Listed here are 9 crystals of space group R-3m that contain molybdenum with their density, lattice parameter a and density of states near the Fermi level. The values were calculated with optB88-vdW, using SIESTA 5.4.2. The column of mean atomic mass is fixed by the formula of each crystal and is not a computed result.

```
crystal  density (g/cm³)  mean atomic mass (u)  a (Å)  DOS within 0.2 eV of the Fermi level (states/eV per atom)
Ta2Mo3            12.944                129.95  4.535                                                      0.511
Nb2Mo3             9.431                 94.73  4.547                                                      0.600
RuMoN2             9.233                 56.26  3.216                                                      0.797
NbMoN2             8.462                 54.22  3.154                                                      0.720
Ti2Mo3             8.011                 76.72  4.442                                                      0.953
ZrMoN2             7.954                 53.80  3.215                                                      0.570
VMoN2              7.598                 43.73  2.921                                                      0.898
CrMoN2             7.567                 43.99  2.954                                                      0.554
TiMo               7.339                 71.91  3.044                                                      1.266
```

No crystal in the table exceeds the lattice parameter a of Nb2Mo3, which is 4.547 Å, and none falls below that of VMoN2, which is 2.921 Å. A higher mean atomic mass generally goes with a larger lattice parameter a in this table, with some exceptions.

One exception is TiMo: its mean atomic mass of 71.91 u is higher than the 53.80 u of ZrMoN2, but its lattice parameter a, 3.044 Å, is smaller than that of ZrMoN2, 3.215 Å. Crystals that contain nitrogen, 5 in number, show a mean lattice parameter a of 3.092 Å, compared with 4.142 Å for the rest.